# Crystals of two elements: formation energy, minimum direct gap and volume per atom

The following table covers 9 crystals of two elements and gives their formation energy, minimum direct gap and volume per atom as calculated with vdW-DF-cx in VASP.

\begin{tabular}{lrrrr}
\hline
crystal & structure & formation energy (eV/atom) & minimum direct gap (eV) & volume per atom (Å³) \\
\hline
WS2 & R3m & -0.98 & 1.943 & 17.7 \\
BeTe & zinc blende & -0.38 & 3.671 & 22.5 \\
SiSn & zinc blende & 0.16 & 0.552 & 27.4 \\
NaN3 & C2/m & -0.19 & 4.381 & 14.7 \\
LiN3 & C2/m & -0.24 & 4.109 & 10.7 \\
BN & wurtzite & -1.38 & 8.254 & 5.9 \\
AlN & wurtzite & -1.57 & 4.162 & 10.5 \\
BN & P-6m2 & -1.35 & 4.383 & 8.7 \\
KN3 & R-3m & -0.24 & 4.568 & 20.4 \\
\hline
\end{tabular}

The formation energy ranges from −1.57 eV/atom for AlN up to 0.16 eV/atom for SiSn. In general, where the volume per atom is larger, the formation energy is higher too. One exception is BeTe compared with NaN3. Its volume per atom is larger (22.5 Å³ against 14.7 Å³), while its formation energy is lower (−0.38 eV/atom against −0.19 eV/atom). LiN3 and AlN agree closely in volume per atom at 10.7 Å³ and 10.5 Å³, but their formation energies of −0.24 eV/atom and −1.57 eV/atom are clearly apart.